Computed maximum shift of a host atom, defect formation energy and outward shift of the neighbours for zinc vacancies in crystals that contain oxygen

The table lists the maximum shift of a host atom, defect formation energy and outward shift of the neighbours of 11 zinc vacancies in crystals that contain oxygen, calculated with SevenNet-l3i5 in SevenNet.

| crystal | crystal structure | defect | max. shift of a host atom (Å) | defect formation energy (eV) | mean outward shift of neighbours (Å) |
|---|---|---|---|---|---|
| MgZn2O3 | P3m1 | Zn vacancy (site 2 of 4), cell of 35 atoms | 0.38 | 5.271 | 0.38 |
| MgZn7O8 | P3m1 | Zn vacancy (site 4 of 7), cell of 47 atoms | 0.42 | 5.035 | 0.34 |
| HfZn2O4 | spinel | Zn vacancy, cell of 27 atoms | 0.33 | 5.204 | 0.21 |
| MgZn2CdO4 | P3m1 | Zn vacancy (site 1 of 2), cell of 31 atoms | 0.26 | 5.365 | 0.21 |
| MgZn5O6 | C222 | Zn vacancy (site 2 of 3), cell of 23 atoms | 0.23 | 5.439 | 0.20 |
| MgZnSiO4 | I2_12_12_1 | Zn vacancy, cell of 27 atoms | 0.30 | 6.297 | 0.18 |
| Mg5ZnO6 | Amm2 | Zn vacancy, cell of 47 atoms | 0.20 | 4.897 | 0.16 |
| ZnIn2O4 | spinel | Zn vacancy, cell of 27 atoms | 0.16 | 5.899 | 0.16 |
| MgZnO2 | R-3m | Zn vacancy, cell of 27 atoms | 0.14 | 4.199 | 0.13 |
| Mg3Zn2O5 | C2/m | Zn vacancy, cell of 29 atoms | 0.16 | 4.104 | 0.13 |
| ZnSnO3 | R-3 | Zn vacancy, cell of 39 atoms | 0.17 | 5.127 | 0.12 |

The Zn vacancy in MgZn7O8 has the largest maximum shift of a host atom in the set, 0.42 Å, while the Zn vacancy in MgZnO2 has the smallest maximum shift of a host atom, 0.14 Å. A larger maximum shift of a host atom mostly goes with a larger outward shift of the neighbours in this table. The tendency does not hold for the Zn vacancy in ZnSnO3 and the Zn vacancy in ZnIn2O4. Although the Zn vacancy in ZnSnO3 has a larger maximum shift of a host atom, 0.17 Å against 0.16 Å, its outward shift of the neighbours of 0.12 Å is smaller than the 0.16 Å of the Zn vacancy in ZnIn2O4. The defects considered here are neutral. Defect energies are given for exchange of atoms with the pure elements.